**Computed Grüneisen parameter, linear thermal expansion coefficient at 300 K and Drude plasma energy for a set of crystals of space group P4/mmm that contain silicon**

The entries of the following table give the Grüneisen parameter, linear thermal expansion coefficient at 300 K and Drude plasma energy of 7 crystals of space group P4/mmm that contain silicon, as computed with PBEsol in VASP.

```
crystal   Grüneisen parameter at 300 K  linear thermal expansion at 300 K (×10⁻⁶/K)  Drude plasma energy (eV)
VWSi4                             1.61                                         7.07                     3.544
NbWSi4                            1.62                                         6.81                     3.745
CoNiSi4                           1.66                                         8.34                     5.668
WMoSi4                            1.67                                         6.54                     2.558
CoRuSi2                           2.47                                        10.52                     4.484
Co2NiSi3                          2.68                                        14.36                     4.939
Co2RuSi3                          2.72                                        12.19                     4.696
```

Sorting the crystals by Drude plasma energy reveals a general tendency for the linear thermal expansion coefficient at 300 K to be larger where the Drude plasma energy is higher. A counterexample is provided by CoNiSi4, whose Drude plasma energy of 5.668 eV is higher than the 4.696 eV of Co2RuSi3, while its linear thermal expansion coefficient at 300 K of 8.34 ×10⁻⁶/K is smaller than that of Co2RuSi3, which is 12.19 ×10⁻⁶/K. The two ends of the range in Drude plasma energy are marked by CoNiSi4, with 5.668 eV, and by WMoSi4, with 2.558 eV.